## Work function, mean nearest-neighbour distance and surface energy of films with (101) faces

The table below lists the work function, mean nearest-neighbour distance and surface energy of 11 films with (101) faces, all calculated with r2SCAN in the unnamed plane-wave code.

| crystal | crystal structure | film | work function (eV) | mean nearest-neighbour distance (Å) | surface energy (J/m²) |
|---|---|---|---|---|---|
| W2B(101) | I4/mcm | 5.4 Å | 4.2 | 2.29 | 3.5 |
| V8Pt(101) | I4/mmm | 8.6 Å | 3.8 | 2.46 | 2.9 |
| BaAlGeF(101) | P4/nmm | 15.5 Å | 2.1 | 2.56 | 0.7 |
| Zr2Ni(101) | I4/mcm | 8.0 Å | 3.5 | 2.60 | 1.9 |
| WMo8(101) | I4/mmm | 8.9 Å | 3.8 | 2.61 | 3.5 |
| TiAu4(101) | I4/m | 13.5 Å | 5.1 | 2.75 | 1.5 |
| Zr2Al(101) | I4/mcm | 8.5 Å | 3.6 | 2.81 | 1.8 |
| TaSn2(101) | I4/mcm | 10.8 Å | 4.4 | 2.81 | 1.1 |
| In2Ag(101) | I4/mcm | 8.9 Å | 4.1 | 2.87 | 0.5 |
| ThBiSe(101) | P4/nmm | 11.6 Å | 3.9 | 3.04 | 0.5 |
| Th2Al(101) | I4/mcm | 13.5 Å | 3.1 | 3.07 | 1.3 |

A similar mean nearest-neighbour distance does not guarantee a similar surface energy. Zr2Ni(101) and WMo8(101) sit at 2.60 Å and 2.61 Å, yet their surface energy values are 1.9 J/m² and 3.5 J/m². On the whole, the surface energy goes down as the mean nearest-neighbour distance goes up: where the mean nearest-neighbour distance is larger, the surface energy is mostly lower. An example that does not fit is Zr2Al(101), whose mean nearest-neighbour distance of 2.81 Å is larger than the 2.56 Å of BaAlGeF(101), while its surface energy, at 1.8 J/m², is higher than the 0.7 J/m² of BaAlGeF(101). A further case is Th2Al(101) compared with In2Ag(101). Its mean nearest-neighbour distance is larger, 3.07 Å rather than 2.87 Å, while its surface energy is higher, 1.3 J/m² rather than 0.5 J/m².